### Films that contain magnesium: calculated surface energy and work function

The table below lists the calculated surface energy and work function of 20 films that contain magnesium. All values were obtained with PBEsol in Quantum ESPRESSO.

```
crystal	crystal structure	film	surface energy (J/m²)	work function (eV)
Mg3Zn2O5(100)	C2/m	12.9 Å	2.662	5.14
MgAlB4(100)	Immm	7.6 Å	2.789	4.72
MgSiN2(10-10)	R-3m	6.5 Å	3.502	4.69
MgAl4(001)	C2/m	12.5 Å	1.163	4.36
MgAg3(111)	Cu3Au type	7.1 Å	0.999	4.28
MgZrInRu(110)	P4mm	6.9 Å	1.496	4.24
MgAu(110)	CsCl type	13.8 Å	0.972	4.19
Mg2Sn(110)	antifluorite	7.1 Å	0.716	4.16
MgMnGe(100)	P4/nmm	5.7 Å	1.491	4.13
MgCd3(0001)	P6_3/mmc	7.5 Å	0.577	4.08
MgAl7(11-20)	R-3m	7.2 Å	1.021	3.92
LiMgAs(100)	P4/nmm	5.9 Å	0.978	3.84
MgAl2Cu(010)	Cmcm	4.6 Å	1.165	3.83
CaMgSi(11-20)	P-6m2	11.4 Å	0.974	3.83
CaMgSi2Ge2(11-20)	R3m	5.8 Å	0.867	3.81
MgPb2(11-20)	P-6m2	5.2 Å	0.444	3.78
MgCu3(11-20)	R-3m	8.1 Å	1.080	3.75
SrMgCuSb2(11-20)	P3m1	8.9 Å	0.555	3.51
YMg2(10-10)	P6_3/mmc	15.6 Å	0.960	3.39
Mg2Ag(001)	I4/mmm	20.2 Å	0.780	3.32
```

Of all the entries, Mg3Zn2O5(100) reaches the largest work function, 5.14 eV, whereas Mg2Ag(001) shows the smallest, 3.32 eV. In general, the surface energy is higher where the work function is larger, although the trend is not strict. An exception is Mg2Sn(110): its work function is larger than that of MgCu3(11-20) (4.16 eV against 3.75 eV), yet its surface energy is lower (0.716 J/m² against 1.080 J/m²). For the 3 crystals that contain copper, the mean work function comes to 3.70 eV, against 4.11 eV for all others.